Below are the formation energy and mean nearest-neighbour distance for 14 crystals of space group P-62m. I computed every value with PET-OMat-S in UPET.

| crystal | formation energy (eV/atom) | mean nearest-neighbour distance (Å) |
|---|---|---|
| LaPtSn | −1.074 | 2.97 |
| LiYSi | −0.617 | 2.80 |
| Cs3NbAl2B3 | 0.734 | 2.73 |
| YAlNi | −0.614 | 2.68 |
| MgAgP | −0.287 | 2.64 |
| ZrRuAs | −0.844 | 2.63 |
| MgAuP | −0.310 | 2.61 |
| HfReSi | −0.778 | 2.59 |
| CoRu2 | 0.104 | 2.58 |
| HfGaCo | −0.554 | 2.57 |
| LiMgP | −0.718 | 2.56 |
| MgCuP | −0.430 | 2.50 |
| Ni6Sn2P | −0.286 | 2.34 |
| MnCoP | −0.635 | 2.27 |

I get the lowest formation energy for LaPtSn (−1.074 eV/atom) and the highest formation energy for Cs3NbAl2B3 (0.734 eV/atom). I checked whether the formation energy tracks the mean nearest-neighbour distance, and in this set it does not in any clear way. The mean nearest-neighbour distance hardly separates CoRu2 from LiMgP (2.58 Å against 2.56 Å), while the formation energy does: 0.104 eV/atom against −0.718 eV/atom. Down the group (MgCuP −0.430 eV/atom, MgAgP −0.287 eV/atom, MgAuP −0.310 eV/atom) the formation energy does not change monotonically.